### Crystals of space group P2_1/c: calculated band gaps

The table lists the band gaps of 12 crystals of space group P2_1/c, calculated with WC in GPAW. The crystal structures were relaxed beforehand with r2SCAN. Mean atomic masses are obtained from the chemical formula, not from the calculations.

| crystal | mean atomic mass (u) | band gap (eV) |
|---|---|---|
| NaBO2 | 16.45 | 4.54 |
| MnHO2 | 21.99 | 0.81 |
| TaSeN | 91.31 | 0.00 |
| GeSnO4 | 42.56 | 0.86 |
| SiPb2Se4 | 108.34 | 1.71 |
| IrAs2 | 114.02 | 0.79 |
| LiBO2 | 12.44 | 5.65 |
| IrP2 | 84.72 | 0.62 |
| FeAsSe | 69.91 | 0.45 |
| ZrGeO4 | 37.98 | 2.52 |
| NaTeHO4 | 30.80 | 2.49 |
| Pt5Se4 | 143.48 | 0.00 |

Crystals with a larger band gap mostly have a lower mean atomic mass. SiPb2Se4 and FeAsSe run against this tendency. The band gap is 1.71 eV for SiPb2Se4 and 0.45 eV for FeAsSe, but the mean atomic mass of SiPb2Se4, 108.34 u, is higher than that of FeAsSe, 69.91 u. Of the crystals in the table, 6 contain oxygen. Their mean band gap is 2.81 eV, while the others average 0.59 eV.